## Calculated transverse speed of sound and minimum direct gap for crystals that contain magnesium

The following transverse speed of sound and minimum direct gap of 9 crystals that contain magnesium were calculated with SIESTA 5.4.2 at the PBEsol+D3(BJ) level.

```
crystal             transverse speed of sound (km/s)  minimum direct gap (eV)
Mg2HgTe2Se (I-4m2)                             1.449                      1.0
MgSe (zinc blende)                             2.115                      2.8
MgCdS2 (P-4m2)                                 2.135                      2.2
Mg4CdSe3S2 (I-4m2)                             2.084                      2.2
MgS (rock salt)                                4.726                      4.0
MgCdTe2 (P-4m2)                                1.476                      1.7
MgSe (rock salt)                               3.436                      2.8
MgCd3Se2S2 (R3m)                               1.755                      1.0
MgO (rock salt)                                6.296                      4.7
```

The minimum direct gap tends to follow the transverse speed of sound: a higher transverse speed of sound usually comes with a larger minimum direct gap. Compare MgCdS2 with MgSe (zinc blende): the transverse speed of sound is 2.135 km/s against 2.115 km/s, while the minimum direct gap is 2.2 eV against 2.8 eV, so the minimum direct gap of MgCdS2 is smaller despite its higher transverse speed of sound.